The following table contains calculated values of the distance to the site's neighbours and substitution energy for 8 lithium-doped crystals. The calculations were carried out in Quantum ESPRESSO with PBE.

```
crystal   crystal structure                      defect  mean distance to neighbours (Å)  substitution energy (eV)
Ag                      fcc  Li-doped, cell of 27 atoms                           2.9074                     −0.64
InAu                 P4/mmm  Li-doped, cell of 32 atoms                           3.0428                     −0.62
NaV2O4                 P2/m  Li-doped, cell of 28 atoms                           2.3888                     −0.51
In4CuAg                I422  Li-doped, cell of 24 atoms                           2.8576                     −0.48
ZnTe            zinc blende  Li-doped, cell of 32 atoms                           2.6888                     −0.13
NaBiO3                  R-3  Li-doped, cell of 30 atoms                           2.4155                     −0.05
Al2CdTe4                I-4  Li-doped, cell of 35 atoms                           2.7736                      0.01
CaMgF4                 Cmmm  Li-doped, cell of 24 atoms                           2.3402                      5.20
```

Crystals with a higher substitution energy mostly have a smaller distance to the site's neighbours. Li-doped Al2CdTe4 and Li-doped NaV2O4 run against this tendency. Although Li-doped Al2CdTe4 has the higher substitution energy (0.01 eV, compared with −0.51 eV for Li-doped NaV2O4), its distance to the site's neighbours of 2.7736 Å is larger than the 2.3888 Å of Li-doped NaV2O4. Of the crystals listed, Li-doped InAu has the largest distance to the site's neighbours, at 3.0428 Å, and Li-doped CaMgF4 the smallest, at 2.3402 Å.

Defect energies are for neutral defects, with atoms exchanged with the pure elements.